Below you find the elastic constant C44 and minimum optical phonon frequency of 16 crystals that contain hafnium. None of these values were measured. They were calculated with PBEsol in the unnamed code.

| crystal | structure | C44 (GPa) | min. optical phonon at Γ (cm⁻¹) |
|---|---|---|---|
| HfNbN2 | P-6m2 | 150 | 141.36 |
| Ba3ZrHf2O9 | P-3m1 | 114 | 84.52 |
| La2HfPbO6 | R-3 | 39 | 76.62 |
| HfCuN2 | I4_1/amd | 70 | 85.82 |
| Zr2HfNbN4 | P-6m2 | 133 | 104.63 |
| MgHf3N4 | Pm-3m | 168 | 139.67 |
| Zr3HfN4 | P4/mmm | 127 | 122.71 |
| HfTaN | P4/nmm | 56 | 82.33 |
| HfTaVN3 | P-6 | 141 | 130.58 |
| BaSrHf2O6 | Fm-3m | 87 | −137.13 |
| HfMoSi | P3m1 | 80 | 127.02 |
| ZrHfCO | P3m1 | 98 | 158.31 |
| HfNb2 | P-3m1 | 21 | 34.32 |
| Hf2AgSb3 | P-4m2 | 36 | 58.12 |
| Ba3Hf2PbO9 | P4/mmm | 79 | 61.27 |
| HfTi2N2O | I4mm | 87 | 134.07 |

Now compare the minimum optical phonon frequency with the elastic constant C44. Crystals with a higher minimum optical phonon frequency mostly have a higher elastic constant C44 as well. This is a tendency, not a strict rule. Not every crystal follows this trend. Compare HfTaN with BaSrHf2O6. HfTaN has the higher minimum optical phonon frequency of the two, 82.33 cm⁻¹ against −137.13 cm⁻¹. Yet its elastic constant C44 is lower, 56 GPa against 87 GPa. Take the 8 crystals that contain nitrogen. Their elastic constant C44 averages 116 GPa. The other crystals average 69 GPa. The elastic constant C44 is highest for MgHf3N4. Its value is 168 GPa. The elastic constant C44 is lowest for HfNb2. Its value is 21 GPa. Look at the signs of the phonon frequencies in this table. A negative value here stands for an imaginary frequency. An imaginary frequency means that the structure is not stable in this form.